This table collects calculated density and mean nearest-neighbour distance for 13 crystals of space group I4/mmm that contain platinum. All values come from r2SCAN calculations carried out in VASP 6.6.1.

| crystal | density (g/cm³) | mean nearest-neighbour distance (Å) |
|---|---|---|
| Na2PtH4 | 4.56 | 1.8834 |
| Pt2Si | 14.96 | 2.4730 |
| Fe12CoNiPt2 | 9.95 | 2.4941 |
| Cu2Pt2TeS3 | 9.23 | 2.5095 |
| PtGe2 | 11.00 | 2.5606 |
| AlPt2 | 15.81 | 2.5863 |
| V3Pt4 | 15.13 | 2.5997 |
| ThPt2Ge2 | 13.26 | 2.6594 |
| Cu2Ag3Pt2 | 13.30 | 2.6665 |
| Ta3Pt4 | 19.00 | 2.7205 |
| Nb3Pt4 | 15.14 | 2.7264 |
| Mn4Pt5 | 14.60 | 2.7336 |
| TaPt2 | 19.51 | 2.7428 |

- Crystals with a higher density tend to have a larger mean nearest-neighbour distance as well, although the relation is not strict.
- One exception is AlPt2: its density of 15.81 g/cm³ is higher than the 14.60 g/cm³ of Mn4Pt5, but its mean nearest-neighbour distance, 2.5863 Å, is smaller than that of Mn4Pt5, 2.7336 Å.
- No crystal in the table exceeds the mean nearest-neighbour distance of TaPt2, which is 2.7428 Å, and none falls below that of Na2PtH4, which is 1.8834 Å.